**Calculated density and bulk modulus of crystals that contain tungsten**

The following table gathers calculated density and bulk modulus for 8 crystals that contain tungsten. The calculations were performed in UPET 0.3.1 at the PET-OMat-S level.

```json
[
  {"crystal": "TiAl3Co3W", "structure": "P-4m2", "density (g/cm³)": 7.62, "bulk modulus (GPa)": 154.54},
  {"crystal": "W2Si3Ge", "structure": "P2/m", "density (g/cm³)": 10.30, "bulk modulus (GPa)": 201.32},
  {"crystal": "AlNi2W", "structure": "Heusler", "density (g/cm³)": 10.58, "bulk modulus (GPa)": 210.27},
  {"crystal": "AlRu3W3Si2", "structure": "P-62m", "density (g/cm³)": 11.98, "bulk modulus (GPa)": 236.30},
  {"crystal": "Pt6WMo2", "structure": "C2/m", "density (g/cm³)": 18.53, "bulk modulus (GPa)": 267.42},
  {"crystal": "CuIrW2", "structure": "Pmm2", "density (g/cm³)": 17.62, "bulk modulus (GPa)": 269.05},
  {"crystal": "Ta3W2MoN6", "structure": "P3", "density (g/cm³)": 13.45, "bulk modulus (GPa)": 336.12},
  {"crystal": "WMo3N4", "structure": "C2/m", "density (g/cm³)": 10.86, "bulk modulus (GPa)": 347.38}
]
```

The bulk modulus is highest for WMo3N4, with 347.38 GPa, and lowest for TiAl3Co3W, with 154.54 GPa. On the whole, crystals with a higher density also have a higher bulk modulus, though the tendency is not without exceptions. Compare Pt6WMo2 with WMo3N4. With 18.53 g/cm³ against 10.86 g/cm³, Pt6WMo2 has a higher density, yet its bulk modulus of 267.42 GPa is lower than the 347.38 GPa of WMo3N4.